Calculated electron affinity and mean nearest-neighbour distance of films that contain titanium

For 8 films that contain titanium we collect here the electron affinity and mean nearest-neighbour distance, obtained from calculations with LDA in VASP 6.6.1.

```
crystal         crystal structure    film  electron affinity (eV)  mean nearest-neighbour distance (Å)
TiO2(110)                I4_1/amd   4.0 Å                    4.49                               1.8157
TiZnMoO6(010)                  Cm   5.5 Å                    5.33                               1.8124
HfTiO4(100)               P-42_1m   7.0 Å                    5.26                               1.8950
Sr2HfTiO6(100)               I4/m   8.3 Å                    3.49                               2.0231
ZrTiO4(100)                 I-4m2   3.9 Å                    3.85                               1.8872
MgTi2O5(001)                 Cmcm   4.9 Å                    3.52                               1.8010
Sr2TiSnO6(100)               I4/m  11.1 Å                    3.92                               2.0316
TiSnO4(100)                 I-4m2   3.8 Å                    5.10                               1.8881
```

In this set, no crystal exceeds Sr2TiSnO6(100) in mean nearest-neighbour distance (2.0316 Å), and none falls below MgTi2O5(001) (1.8010 Å). The electron affinity does not follow the mean nearest-neighbour distance in any recognisable way across this set. Compare ZrTiO4(100) and TiSnO4(100): the mean nearest-neighbour distance is 1.8872 Å and 1.8881 Å, nearly identical, whereas the electron affinity is 3.85 eV and 5.10 eV.